Calculations with Elk at the PBEsol level supply the Fermi velocity and density of states near the Fermi level of the 7 crystals that contain tin assembled in the table. The geometries entering these calculations stem from an earlier relaxation with PBE. The mean atomic mass given in the table is not a calculated result but follows directly from the chemical formula.

```
crystal   structure  mean atomic mass (u)  mean Fermi velocity (×10⁵ m/s)  DOS within 0.2 eV of the Fermi level (states/eV per atom)
SnAs      rock salt                    97                          14.541                                                       0.33
Al2Sn     CdI2 type                    58                          13.424                                                       0.49
SnPb           R-3m                   163                          12.658                                                       0.54
SnPb          I-4m2                   163                          11.531                                                       0.59
AlSn      NiAs type                    73                          10.766                                                       0.46
SnPb      NiAs type                   163                           9.459                                                       0.54
Pt3Sn    Cu3Au type                   176                           2.990                                                       0.30
```

Of the crystals in the table, SnPb (I-4m2) has the highest density of states near the Fermi level, at 0.59 states/eV per atom, while Pt3Sn has the lowest, at 0.30 states/eV per atom. Knowing the density of states near the Fermi level of a crystal in this set says little about its Fermi velocity, since the two vary without any evident pattern. A mean density of states near the Fermi level of 0.56 states/eV per atom is found for the 3 crystals that contain lead, whereas the others reach an average of 0.40 states/eV per atom.